**Calculated minimum direct gaps of crystals that contain germanium**

The following values of the minimum direct gaps refer to 13 crystals that contain germanium and were obtained from rev-vdW-DF2 calculations performed with CP2K. The structural parameters on which these values rest were obtained in an earlier relaxation with PBE. The mean atomic mass in the table is not a result of the calculations but follows directly from the chemical formula.

<table>
<tr><th>crystal</th><th>minimum direct gap (eV)</th><th>mean atomic mass (u)</th></tr>
<tr><td>Si5GeN8 (Pm)</td><td>4.2</td><td>23.22</td></tr>
<tr><td>Si3Ge3N8 (Cc)</td><td>3.2</td><td>29.59</td></tr>
<tr><td>Ge2SiN4 (Pm)</td><td>2.8</td><td>32.77</td></tr>
<tr><td>TiGe3O8 (C2/m)</td><td>1.9</td><td>32.81</td></tr>
<tr><td>Ge3SnO8 (C2/m)</td><td>0.9</td><td>38.72</td></tr>
<tr><td>Ge3N4 (I-43d)</td><td>1.6</td><td>39.13</td></tr>
<tr><td>ZnGeN2 (Pna2_1)</td><td>1.7</td><td>41.51</td></tr>
<tr><td>Ge3Sn3N8 (R3)</td><td>0.6</td><td>49.01</td></tr>
<tr><td>SiGe (Pnma)</td><td>0.3</td><td>50.36</td></tr>
<tr><td>SiGe (Pm)</td><td>0.3</td><td>50.36</td></tr>
<tr><td>MgGe2PbN4 (Cm)</td><td>1.3</td><td>54.10</td></tr>
<tr><td>K2GeAs2 (Ibam)</td><td>0.8</td><td>60.13</td></tr>
<tr><td>Hf3Ge3N8 (R3)</td><td>1.2</td><td>61.82</td></tr>
</table>

A tendency can be seen for the minimum direct gap to be smaller in those crystals whose mean atomic mass is higher. The tendency does not hold for Hf3Ge3N8 and SiGe (Pnma). With a mean atomic mass of 61.82 u, Hf3Ge3N8 exceeds SiGe (Pnma) (50.36 u) in this respect, but its minimum direct gap of 1.2 eV is larger than that of SiGe (Pnma), which is 0.3 eV. The 8 crystals that contain nitrogen have a mean minimum direct gap of 2.1 eV, against 0.8 eV for the remaining entries.